The table below lists the Debye temperature, volume per atom, bulk modulus and shear modulus of 7 crystals of space group I4/mmm. I calculated all values with PBEsol in VASP 6.6.1.

| crystal | elastic Debye temperature (K) | volume per atom (Å³) | bulk modulus (GPa) | shear modulus (GPa) |
|---|---|---|---|---|
| Mg6HgO7 | 577.70 | 10.40 | 143.1 | 75.64 |
| LaRu2Si2 | 409.32 | 17.36 | 137.3 | 77.92 |
| ZrCu2Si2 | 467.68 | 14.07 | 157.0 | 74.79 |
| WMo2 | 425.56 | 15.47 | 296.1 | 136.70 |
| Na2MgF4 | 490.52 | 12.56 | 59.1 | 32.75 |
| FeO | 394.79 | 9.67 | 175.9 | 38.43 |
| Zr2TaP3 | 438.10 | 17.15 | 161.8 | 85.52 |

- As a tendency, the volume per atom and the shear modulus rise together in this table.
- Compare LaRu2Si2 with WMo2. Although LaRu2Si2 has the larger volume per atom, 17.36 Å³ against 15.47 Å³, its shear modulus of 77.92 GPa is lower than that of WMo2, 136.70 GPa.
- I find the largest volume per atom for LaRu2Si2, 17.36 Å³, and the smallest for FeO, 9.67 Å³.